Below you will find 7 point defects in crystals that contain magnesium. Their maximum shift of a host atom and outward shift of the neighbours were computed with PBE in Quantum ESPRESSO 7.5.

```
crystal    crystal structure                                                               defect  max. shift of a host atom (Å)  mean outward shift of neighbours (Å)
MgZn7O8                 P3m1                           Zn vacancy (site 6 of 7), cell of 47 atoms                          0.354                                  0.27
MgZnF4                  Cmmm  Mg vacancy, −2% biaxial strain in the (001) plane, cell of 23 atoms                          0.162                                  0.13
Mg2TiGeO6                 R3                    Ge-on-Mg antisite (site 1 of 2), cell of 40 atoms                          0.153                                  0.10
MgCr2O4               spinel                                  Cr-on-Mg antisite, cell of 28 atoms                          0.029                                  0.01
MgHgS2                   R3m                                         Mg vacancy, cell of 27 atoms                          0.155                                  0.00
MgZn3O4                  R3m                    Mg-on-Zn antisite (site 1 of 3), cell of 32 atoms                          0.034                                 −0.02
Mg2SiGeN4                 Pc                            N vacancy (site 4 of 4), cell of 31 atoms                          0.136                                 −0.04
```

Among these crystals, the Zn vacancy in MgZn7O8 has the largest outward shift of the neighbours (0.27 Å) and the N vacancy in Mg2SiGeN4 the smallest (−0.04 Å). On the whole, a larger outward shift of the neighbours goes with a larger maximum shift of a host atom in this table. Expect some exceptions. An example that breaks the pattern: the Cr-on-Mg antisite in MgCr2O4 (outward shift of the neighbours 0.01 Å, maximum shift of a host atom 0.029 Å) and the N vacancy in Mg2SiGeN4 (outward shift of the neighbours −0.04 Å, maximum shift of a host atom 0.136 Å). Although the outward shift of the neighbours of the Cr-on-Mg antisite in MgCr2O4 is larger, its maximum shift of a host atom is smaller. Crystals that contain zinc (3 of them) have a mean outward shift of the neighbours of 0.13 Å, whereas the other crystals average 0.02 Å.